Films that contain phosphorus, mean nearest-neighbour distance and surface energy from calculation

Listed are 7 films that contain phosphorus with their mean nearest-neighbour distance and surface energy, as calculated with r2SCAN in VASP 6.6.1.

| crystal | crystal structure | film | mean nearest-neighbour distance (Å) | surface energy (J/m²) |
|---|---|---|---|---|
| Al5As3P2(100) | I-4m2 | 5.9 Å | 2.3830 | 0.986 |
| TiMoP2(010) | Imm2 | 6.6 Å | 2.4432 | 2.369 |
| In3AsP2(100) | I4/mmm | 7.8 Å | 2.6500 | 0.593 |
| Al2PN(010) | Cm | 5.2 Å | 1.9509 | 1.301 |
| SrZn2P2(11-20) | P-3m1 | 4.0 Å | 2.4691 | 0.704 |
| BP(110) | zinc blende | 6.4 Å | 1.9095 | 2.083 |
| Na3P(10-10) | P6_3/mmc | 12.8 Å | 2.7469 | 0.911 |

Surface energy and mean nearest-neighbour distance tend to move in opposite directions, a higher surface energy mostly going with a smaller mean nearest-neighbour distance. The tendency does not hold for TiMoP2(010) and Al2PN(010): the surface energy of TiMoP2(010) is higher (2.369 J/m² against 1.301 J/m²), while its mean nearest-neighbour distance is larger (2.4432 Å against 1.9509 Å). Of the crystals listed, TiMoP2(010) has the highest surface energy (2.369 J/m²) and In3AsP2(100) the lowest surface energy (0.593 J/m²).